# Summary of formation energy and maximum atomic spin moment across crystals of space group R-3m that contain boron

I've put the formation energy and maximum atomic spin moment of 13 crystals of space group R-3m that contain boron into the table below. The figures come from PBE calculations run in VASP. Unlike the other values, the mean atomic mass does not depend on the calculations, only on the formula.

| crystal | formation energy (eV/atom) | max. spin moment of an atom (μB) | mean atomic mass (u) |
|---|---|---|---|
| Ca3Ni6PtB2 | -0.48 | 0.00 | 57.42 |
| ZrCo3B2 | -0.58 | 0.00 | 48.27 |
| CaNi12B6 | -0.35 | 0.00 | 42.59 |
| YCo6Ni6B6 | -0.38 | 0.13 | 45.24 |
| LaCo6Ni6B6 | -0.38 | 0.15 | 47.87 |
| LaCo12B6 | -0.35 | 0.89 | 47.95 |
| LaFe6Co6B6 | -0.28 | 1.15 | 46.97 |
| Lu2Co17B3 | -0.09 | 1.68 | 62.92 |
| Ti3Mn2Al2B3 | -0.31 | 1.69 | 33.99 |
| La2Mn5B2 | -0.05 | 2.52 | 63.79 |
| Ti6Mn2BC4 | -0.46 | 2.55 | 35.07 |
| Y2Fe17B3 | -0.09 | 2.63 | 52.71 |
| La2Fe17B3 | -0.01 | 2.65 | 57.26 |

The table suggests that the maximum atomic spin moment tends to be larger in crystals whose formation energy is higher, at least as a rule. LaFe6Co6B6 has a higher formation energy than Ti6Mn2BC4 (-0.28 eV/atom against -0.46 eV/atom), but its maximum atomic spin moment, 1.15 μB, is smaller than that of Ti6Mn2BC4, 2.55 μB. If you take the 4 crystals that contain nickel, their mean maximum atomic spin moment comes to 0.07 μB, against 1.75 μB for the remainder.